**Results for crystals that contain gold: maximum atomic spin moments**

Calculations with r2SCAN+rVV10 in VASP 6.6.1 gave the maximum atomic spin moments of the 8 crystals that contain gold listed here. All structures used here had been relaxed beforehand with PBE. Unlike the other columns, the mean atomic mass was obtained from the formula alone.

```
crystal,structure,mean atomic mass (u),max. spin moment of an atom (μB)
Mn2CoAuP2,Pmn2_1,71.29,3.89
CoCu2Au,F-43m,95.75,2.02
CrAuTe2,P-3m1,126.04,3.58
CrAuS2,P-3m1,78.27,3.11
MnAuAs,P4/nmm,108.94,3.98
Co3Ag3Au2Sn4,P2/m,114.10,1.54
CdNiAu3Se4,P-43m,119.77,0.90
Ni3Au,Fm-3m,93.26,0.72
```

The largest maximum atomic spin moment was found for MnAuAs, at 3.98 μB. The smallest maximum atomic spin moment belonged to Ni3Au, at 0.72 μB. No clear relation between maximum atomic spin moment and mean atomic mass was seen in this table.